**Density of states near the Fermi level, Fermi velocity and density in crystals that contain lithium, calculated values**

Values of density of states near the Fermi level, Fermi velocity and density for 7 crystals that contain lithium. They were calculated in GPAW 26.7.0 with SCAN.

| crystal | structure | DOS within 0.2 eV of the Fermi level (states/eV per atom) | mean Fermi velocity (×10⁵ m/s) | density (g/cm³) |
|---|---|---|---|---|
| Li3Cd | Fm-3m | 0.4 | 8.157 | 3.07 |
| Li2InRh | F-43m | 0.3 | 8.021 | 6.34 |
| Li3Pb | Fm-3m | 0.3 | 8.683 | 5.15 |
| LiMgSn | half-Heusler | 0.4 | 8.765 | 3.84 |
| Li2AlRh | F-43m | 0.3 | 8.282 | 4.56 |
| Li2PdSb | F-43m | 0.3 | 8.534 | 6.45 |
| LiGa3 | Cu3Au type | 0.3 | 13.866 | 5.63 |

The density of Li2PdSb is 6.45 g/cm³, the highest here. The density of Li3Cd is 3.07 g/cm³, the lowest here. There is a tendency here. Crystals with a higher density usually have a lower density of states near the Fermi level.